We compute the maximum zone-centre phonon frequency without LO shift, basal-plane thermal expansion coefficient at 300 K, mean nearest-neighbour distance and heat capacity at 300 K of 13 crystals that contain gallium with PET-OMAD-S, using UPET 0.3.1, and collect the results in the table.

```
crystal,structure,"max. phonon at Γ, no LO shift (cm⁻¹)",basal-plane thermal expansion coefficient at 300 K (×10⁻⁶/K),mean nearest-neighbour distance (Å),isobaric heat capacity at 300 K (J/(K·mol of atoms))
BaGaSiH,P3m1,1114.63,7.51,2.1268,19.42
GaAlN2,P4/mmm,641.87,9.01,2.0703,18.69
Al3GaAs3P,R3m,428.06,4.61,2.4194,22.16
Ga3Ni2,P-3m1,268.61,16.10,2.4136,24.11
NbGa3,I4/mmm,235.59,15.05,2.6685,24.51
GaInBP3,P3m1,705.42,7.00,2.1936,20.98
GaAs,NiAs type,174.57,2.62,2.6680,24.58
GaIn2P3,P3m1,350.14,2.59,2.4492,22.49
GaInP2,R3m,344.82,3.36,2.4045,22.42
BaGaGeH,P3m1,1135.84,8.12,2.1412,20.13
LiGaO2,R-3m,567.28,13.91,2.0364,19.85
AlGaBP3,P3m1,702.41,4.02,2.1603,19.95
GaInAsP,R3m,335.80,5.88,2.4265,23.04
```

The heat capacity at 300 K reaches its maximum for GaAs (24.58 J/(K·mol of atoms)) and its minimum for GaAlN2 (18.69 J/(K·mol of atoms)). Where the mean nearest-neighbour distance is larger, the heat capacity at 300 K is usually higher too. GaIn2P3 and Ga3Ni2 run against this tendency: GaIn2P3 has the larger mean nearest-neighbour distance of the two (2.4492 Å against 2.4136 Å), yet its heat capacity at 300 K, 22.49 J/(K·mol of atoms), is lower than that of Ga3Ni2, 24.11 J/(K·mol of atoms).